# Density and effective electron mass across crystals of space group F-43m

Let's look at 14 crystals of space group F-43m. We use VASP with PBE to calculate their density and effective electron mass, and the table sums them up.

\begin{tabular}{lrr}
\hline
crystal & density (g/cm³) & electron mass (mₑ) \\
\hline
BaSrHfTiO6 & 6.703 & 0.649 \\
MgAl4CdO8 & 4.277 & 0.333 \\
ZnIn4HgS8 & 5.028 & 0.078 \\
CsRbGeF6 & 3.706 & 0.676 \\
MgAl2N2F2 & 3.024 & 0.271 \\
LiAlIr4O8 & 9.677 & 0.551 \\
SrNbCrPbO6 & 7.040 & 0.603 \\
SrSeO4 & 3.514 & 0.417 \\
VCr4CuS8 & 3.889 & 1.199 \\
Cd8TeSe6S & 5.286 & 0.050 \\
ZnIn4CdO8 & 6.525 & 0.158 \\
ZnAl4CdO8 & 4.742 & 0.315 \\
BaSrZrHfO6 & 6.694 & 0.505 \\
ZnGa4CdO8 & 6.068 & 0.202 \\
\hline
\end{tabular}

VCr4CuS8 has the largest effective electron mass in the table, 1.199 mₑ, and Cd8TeSe6S has the smallest, 0.050 mₑ. Density goes up and down with no clear relation to effective electron mass in these crystals. ZnAl4CdO8 0.315 mₑ, ZnGa4CdO8 0.202 mₑ, ZnIn4CdO8 0.158 mₑ: we swap one element for the next one down its group, and the effective electron mass goes down at every step.